Calculated minimum optical phonon frequency, volume per atom and density of crystals of space group Cmc2_1 that contain oxygen

Calculations with rigid-ion Morse in LAMMPS have now been completed for 6 crystals of space group Cmc2_1 that contain oxygen, and the table presents the resulting minimum optical phonon frequency, volume per atom and density. The mean atomic mass is included for reference. It is obtained from the formula and does not depend on the calculations.

<table>
<tr><th>crystal</th><th>mean atomic mass (u)</th><th>min. optical phonon at Γ (cm⁻¹)</th><th>volume per atom (Å³)</th><th>density (g/cm³)</th></tr>
<tr><td>BaCaSnO4</td><td>51</td><td>-134.2</td><td>15.09</td><td>5.66</td></tr>
<tr><td>Mg3Zr2O7</td><td>31</td><td>-25.0</td><td>11.60</td><td>4.38</td></tr>
<tr><td>Li2SnO3</td><td>30</td><td>46.6</td><td>11.88</td><td>4.21</td></tr>
<tr><td>Sc2ZrSiO7</td><td>29</td><td>-149.7</td><td>12.05</td><td>4.02</td></tr>
<tr><td>Sc2ZrO5</td><td>33</td><td>116.3</td><td>13.68</td><td>3.96</td></tr>
<tr><td>Li2GeO3</td><td>22</td><td>130.1</td><td>10.99</td><td>3.39</td></tr>
</table>

The highest minimum optical phonon frequency in the table belongs to Li2GeO3 (130.1 cm⁻¹), the lowest to Sc2ZrSiO7 (-149.7 cm⁻¹). Crystals with a higher density tend to have a lower minimum optical phonon frequency, although the relation is not strict. The comparison of Mg3Zr2O7 with Sc2ZrSiO7 runs against this tendency. Although the density of Mg3Zr2O7 is higher, at 4.38 g/cm³ compared with 4.02 g/cm³, its minimum optical phonon frequency of -25.0 cm⁻¹ is higher than the -149.7 cm⁻¹ of Sc2ZrSiO7. In the phonon table, negative frequencies denote imaginary modes, which indicate that the structure is not stable in this form.